The table below lists the calculated work function and surface energy of 8 films that contain platinum, obtained with PBE in GPAW.

| crystal | crystal structure | film | work function (eV) | surface energy (J/m²) |
|---|---|---|---|---|
| AgPt(10-10) | R-3m | 4.9 Å | 5.15 | 1.332 |
| CuPt(11-20) | R-3m | 8.2 Å | 4.90 | 1.889 |
| CoPtSi4(11-20) | R-3m | 5.9 Å | 4.87 | 1.362 |
| PtTe2(11-20) | CdI2 type | 8.1 Å | 4.80 | 0.681 |
| Pt2SiGe(010) | Pmc2_1 | 18.3 Å | 4.58 | 1.615 |
| NiPtSi2(100) | Pmn2_1 | 3.5 Å | 4.56 | 1.542 |
| GaIn5Pt3(100) | I-4m2 | 6.8 Å | 4.31 | 0.783 |
| ZrPtSi(110) | half-Heusler | 6.5 Å | 3.88 | 1.976 |

The surface energy does not follow the work function in any clear way across this set.